**Results for crystals that contain hafnium: band gaps**

The table gives band gaps for 7 crystals that contain hafnium, calculated with r2SCANh in VASP 6.6.1. Before these calculations, each structure was relaxed using PBE+D3(BJ). The column of mean atomic mass needs no calculation, only the formula.

```json
[
  {"crystal": "HfCl4", "structure": "P2/c", "mean atomic mass (u)": 64, "band gap (eV)": 5.07},
  {"crystal": "ZrHf2TiBr4N4", "structure": "Fmm2", "mean atomic mass (u)": 73, "band gap (eV)": 2.44},
  {"crystal": "HfNCl", "structure": "R-3m", "mean atomic mass (u)": 76, "band gap (eV)": 3.18},
  {"crystal": "ZrHfBr2N2", "structure": "Pmm2", "mean atomic mass (u)": 76, "band gap (eV)": 3.02},
  {"crystal": "HfSiTe4", "structure": "Cmc2_1", "mean atomic mass (u)": 119, "band gap (eV)": 0.81},
  {"crystal": "Hf2SiGeTe8", "structure": "Cm", "mean atomic mass (u)": 123, "band gap (eV)": 0.74},
  {"crystal": "HfGeTe4", "structure": "Cmc2_1", "mean atomic mass (u)": 127, "band gap (eV)": 0.71}
]
```

Of the crystals listed, HfCl4 has the largest band gap (5.07 eV). The smallest belongs to HfGeTe4 (0.71 eV). Broadly, as the band gap rises here, the mean atomic mass falls.

HfNCl goes against this. Its band gap is larger than that of ZrHf2TiBr4N4 (3.18 eV against 2.44 eV), yet its mean atomic mass is higher (76 u against 73 u). Among the crystals, the 3 that contain tellurium average 0.75 eV in band gap. The others average 3.43 eV.